Crystals that contain molybdenum, calculated minimum direct gaps

VASP 6.6.1 calculations with HSEsol gave the minimum direct gaps of the 12 crystals that contain molybdenum tabulated below. The crystal structures were relaxed beforehand with PBE+D3(BJ). The mean atomic mass is taken from the formula, not from any calculation.

| crystal | structure | mean atomic mass (u) | minimum direct gap (eV) |
|---|---|---|---|
| WMoTe2Se2 | P-6m2 | 115.49 | 0.87 |
| W2Mo2TeSe7 | P3m1 | 103.33 | 1.37 |
| W2Mo2TeSe7 | Pm | 103.33 | 1.66 |
| MoTeSe | P6_3mc | 100.84 | 1.82 |
| WMoSe4 | Pmma | 99.28 | 1.62 |
| WMoSe4 | Pmmn | 99.28 | 1.60 |
| MoSe2 | P6_3/mmc | 84.63 | 2.02 |
| WMoSe2S2 | Pm | 83.64 | 1.68 |
| WMo3Se5S3 | P3m1 | 80.23 | 1.71 |
| WMo2Se3S3 | Cm | 78.76 | 1.93 |
| WMoSeS3 | Pm | 75.82 | 2.03 |
| WMoS4 | P-3m1 | 68.01 | 2.01 |

A higher mean atomic mass tends to go with a smaller minimum direct gap. The tendency fails for W2Mo2TeSe7 (Pm) compared with WMoSe4 (Pmmn): mean atomic mass 103.33 u against 99.28 u, yet minimum direct gap 1.66 eV against 1.60 eV, so its minimum direct gap is larger despite its higher mean atomic mass.